### Crystals of space group Immm that contain nitrogen: lattice parameter b and lattice parameter a

The following table covers 8 crystals of space group Immm that contain nitrogen. The lattice parameter b and lattice parameter a given there were calculated in SevenNet with SevenNet-0.

| crystal | b (Å) | a (Å) |
|---|---|---|
| Hf2NbN3 | 4.50 | 3.174 |
| Sc2GaN3 | 4.48 | 3.137 |
| Ti4VN5 | 4.22 | 3.005 |
| Sc2InN3 | 4.60 | 3.235 |
| TaW2N3 | 4.20 | 2.846 |
| AlW2N3 | 4.13 | 2.933 |
| Y3Al2N5 | 4.77 | 3.227 |
| Zr2HfN3 | 4.59 | 3.241 |

There is a general tendency for the lattice parameter a to be larger where the lattice parameter b is larger. An exception can be seen in Y3Al2N5, whose lattice parameter b (4.77 Å) is larger than that of Zr2HfN3 (4.59 Å), while its lattice parameter a (3.227 Å) is smaller than that of Zr2HfN3 (3.241 Å). The lattice parameter b is largest for Y3Al2N5 and smallest for AlW2N3, at 4.77 Å and 4.13 Å.